For 15 crystals of four elements, the elastic constant C12, density and Young's modulus come from calculations with MACE-MPA-0 in MACE. The table collects them.

| crystal | C12 (GPa) | density (g/cm³) | Young's modulus (GPa) |
|---|---|---|---|
| ScNbIr6B (F-43m) | 207.7 | 16.7 | 353.21 |
| CuAgIrMo (P3m1) | 145.2 | 12.6 | 137.19 |
| MnCoIrSi (F-43m) | 205.2 | 11.1 | 188.14 |
| TiTaNbNi9 (P4mm) | 150.1 | 9.6 | 193.38 |
| LuTaPb2O6 (R3) | 115.5 | 9.2 | 97.45 |
| HfTiPb2O6 (Fm-3m) | 112.9 | 9.1 | 117.05 |
| TiAl2RuW (I4mm) | 160.6 | 8.6 | 234.24 |
| Co6NiPtSi8 (R3) | 164.5 | 7.7 | 250.94 |
| Nb2Co2SiGe (P-4m2) | 138.5 | 7.2 | 214.96 |
| YbLaTi2O6 (P4/mmm) | 112.7 | 7.1 | 210.94 |
| RbLaGe2O6 (P4/mmm) | 106.0 | 6.5 | 261.95 |
| SrCaRu2O6 (P4/mmm) | 146.0 | 5.7 | 132.77 |
| Be3HgTe2S2 (R3m) | 39.4 | 5.2 | 66.66 |
| Al3In3As4N2 (P3m1) | 66.1 | 4.9 | 53.47 |
| Al3Ga2Sb2As3 (R3m) | 40.0 | 4.4 | 71.65 |

The elastic constant C12 ranges from 39.4 GPa for Be3HgTe2S2 to 207.7 GPa for ScNbIr6B. Crystals with a higher density mostly have a higher elastic constant C12 as well. An exception to the trend: CuAgIrMo has a higher density than Co6NiPtSi8 (12.6 g/cm³ against 7.7 g/cm³), but a lower elastic constant C12 (145.2 GPa against 164.5 GPa).